Listed: 9 strontium-doped crystals that contain oxygen, with their substitution energy and gap between filled and empty levels from PBE calculations in Quantum ESPRESSO.

| crystal | crystal structure | defect | substitution energy (eV) | gap between filled and empty levels (eV) |
|---|---|---|---|---|
| LaNbO4 | I4_1/a | Sr-doped, cell of 24 atoms | 3.9 | 0.000 |
| CaSnO3 | cubic perovskite | Sr-doped, cell of 40 atoms | −0.5 | 1.346 |
| BaCaTi2O6 | Pmm2 | Sr-doped, cell of 40 atoms | −0.1 | 2.048 |
| Ba3Zr2HfO9 | P4/mmm | Sr-doped, cell of 30 atoms | 0.1 | 3.412 |
| BaWO4 | I4_1/a | Sr-doped, cell of 24 atoms | 0.1 | 4.577 |
| Na2AlInSi4O12 | C2 | Sr-doped, cell of 40 atoms | 0.2 | 0.000 |
| LaYScAlO6 | R3 | Sr-doped, cell of 40 atoms | 3.6 | 0.000 |
| LaYAl2O6 | R32 | Sr-doped, cell of 40 atoms | 3.4 | 0.000 |
| BaSnO3 | cubic perovskite | Sr-doped, cell of 40 atoms | 0.1 | 0.489 |

Substitution energy and gap between filled and empty levels mostly run opposite: a higher substitution energy usually means a smaller gap between filled and empty levels. An exception: the substitution energy of Sr-doped BaWO4 is higher than that of Sr-doped CaSnO3 (0.1 eV against −0.5 eV), but its gap between filled and empty levels is larger (4.577 eV against 1.346 eV). For the 4 crystals that contain barium, the gap between filled and empty levels averages 2.631 eV. For the remaining crystals it averages 0.269 eV.

The energies below are for neutral defects, with the pure elements as the source and sink of exchanged atoms.